Results for crystals that contain vanadium: net spin moments per atom

For 9 crystals that contain vanadium, the net spin moments per atom come from calculations with HSE06 in the unnamed code. The table collects them. All structures come from an earlier relaxation with PBE+D3(BJ). The calculations do not give the mean atomic mass. It is derived from the formula of each crystal.

```
crystal,structure,net moment per atom (μB),mean atomic mass (u)
LaVTe4,P2/m,0.30,116.7
Ta3VSe8,P3m1,0.24,102.1
VBiSe4,P-6m2,0.17,96.0
VWTe2S2,P3m1,0.17,92.4
VSnSe4,P2/m,0.00,80.9
Nb3VSe8,P3m1,0.33,80.1
ScVBr6,P-31m,0.25,71.9
NbVSnS6,Cm,0.22,50.5
VMoS4,P-6m2,0.17,45.9
```

- The largest net spin moment per atom belongs to Nb3VSe8, at 0.33 μB. The smallest belongs to VSnSe4, at 0.00 μB.
- Across these crystals, the mean atomic mass says little about the net spin moment per atom.
- Compare VSnSe4 (mean atomic mass 80.9 u, net spin moment per atom 0.00 μB) with Nb3VSe8 (mean atomic mass 80.1 u, net spin moment per atom 0.33 μB). The mean atomic masses nearly match, the net spin moments per atom do not.